## Minimum optical phonon frequency and lattice parameter a across a set of crystals of space group Pm-3

The workflow computed minimum optical phonon frequency and lattice parameter a for 9 crystals of space group Pm-3. It used PET-OMAD-S as the method and UPET as the program. The results are collected in the following table.

```
crystal	min. optical phonon at Γ (cm⁻¹)	a (Å)
V6SiAs	168.9	4.66
GaMo6P	139.4	4.86
GaMo6As	133.6	4.91
AuIrMo6	82.7	4.97
GaMo6Sb	131.9	4.99
Mo6SnAs	115.8	4.99
GaMo6Bi	111.4	5.03
Mo6SnPb	96.4	5.09
Ta6AlPt	95.0	5.13
```

Crystals with a higher minimum optical phonon frequency mostly have a smaller lattice parameter a. The tendency does not hold for every pair. For GaMo6Bi, the minimum optical phonon frequency is higher than for AuIrMo6 (111.4 cm⁻¹ and 82.7 cm⁻¹), but the lattice parameter a is larger (5.03 Å and 4.97 Å). Consider the 3 crystals that contain arsenic. Their minimum optical phonon frequency averages 139.4 cm⁻¹. The remaining crystals average 109.5 cm⁻¹. The series GaMo6P 139.4 cm⁻¹, GaMo6As 133.6 cm⁻¹, GaMo6Sb 131.9 cm⁻¹, GaMo6Bi 111.4 cm⁻¹ replaces one element by the next one down its group. Each step lowers the minimum optical phonon frequency.